For 10 crystals of two elements, the minimum direct gaps below were calculated with LDA in GPAW with local orbitals. The structures were relaxed beforehand with PBE+D3(BJ). The column for mean atomic mass is derived from the formula alone.

| crystal | structure | minimum direct gap (eV) | mean atomic mass (u) |
|---|---|---|---|
| Bi2Te3 | R-3m | 0.2 | 160.2 |
| GaSe | P-6m2 | 0.6 | 74.3 |
| As2Se3 | C2/m | 0.6 | 77.4 |
| SnSe2 | CdI2 type | 0.6 | 92.2 |
| GaSe | P6_3/mmc | 0.6 | 74.3 |
| As2Se3 | P2_1/c | 1.1 | 77.4 |
| ZrI4 | P2/c | 1.7 | 119.8 |
| CdCl2 | P-4m2 | 2.6 | 61.1 |
| HC | P-3m1 | 3.6 | 6.5 |
| HfO2 | CdI2 type | 4.7 | 70.2 |

Crystals with a larger minimum direct gap mostly have a lower mean atomic mass. One exception: ZrI4 has a larger minimum direct gap than GaSe (P-6m2) (1.7 eV against 0.6 eV), while its mean atomic mass is higher (119.8 u against 74.3 u). Another pair runs against the tendency: As2Se3 (P2_1/c) has the larger minimum direct gap (1.1 eV, against 0.6 eV for GaSe (P6_3/mmc)) but the higher mean atomic mass (77.4 u, against 74.3 u). HfO2 has the largest minimum direct gap in the table (4.7 eV), and Bi2Te3 has the smallest (0.2 eV). Averaged over the 5 crystals that contain selenium, the minimum direct gap is 0.7 eV. The remaining crystals average 2.6 eV.